**Minimum direct gaps of crystals of two elements**

For 7 crystals of two elements, the minimum direct gaps were obtained from PBEsol calculations carried out with Quantum ESPRESSO 7.5, and the results are collected in the following table. The underlying structures are those obtained from an earlier relaxation with PBE. The mean atomic mass is not a result of the calculations but follows directly from the chemical formula.

<table>
<tr><th>crystal</th><th>structure</th><th>mean atomic mass (u)</th><th>minimum direct gap (eV)</th></tr>
<tr><td>CO2</td><td>P6_222</td><td>14.7</td><td>6.2</td></tr>
<tr><td>CO2</td><td>R32</td><td>14.7</td><td>6.0</td></tr>
<tr><td>SiO2</td><td>P6_222</td><td>20.0</td><td>5.7</td></tr>
<tr><td>HfO2</td><td>Pca2_1</td><td>70.2</td><td>4.6</td></tr>
<tr><td>TiO2</td><td>Pbca</td><td>26.6</td><td>2.3</td></tr>
<tr><td>SnO2</td><td>I4_1/amd</td><td>50.2</td><td>1.5</td></tr>
<tr><td>SnC</td><td>P6_3mc</td><td>65.4</td><td>0.7</td></tr>
</table>

A higher mean atomic mass is usually accompanied by a smaller minimum direct gap in this table. Not every crystal fits. HfO2 has a higher mean atomic mass than SnO2 (70.2 u against 50.2 u), but a larger minimum direct gap (4.6 eV against 1.5 eV). The minimum direct gap is largest for CO2 (P6_222), with 6.2 eV, and smallest for SnC, with 0.7 eV.